Calculated with PBE in VASP: density and effective electron mass of 8 crystals that contain oxygen.

```
crystal            structure  density (g/cm³)  electron mass (mₑ)
HfCd2O4                 Pbam             8.23                 0.2
KNaNb2O6                 R3m             4.37                 0.9
ZrSiGe2O6               Amm2             4.54                 0.5
Li2MgTa2O7            I4/mmm             5.97                 0.4
LuYO3       cubic perovskite             7.09                 0.6
LuYSc2O6               P-6m2             5.54                 0.9
BaTiO3                  P4mm             5.73                 0.6
ZnSnO3                   R3c             6.56                 0.2
```

Sorting by effective electron mass brings out an inverse trend. A larger effective electron mass generally means a lower density. Against the trend, LuYO3 has a larger effective electron mass than Li2MgTa2O7, 0.6 mₑ against 0.4 mₑ, and a density that is higher, 7.09 g/cm³ against 5.97 g/cm³.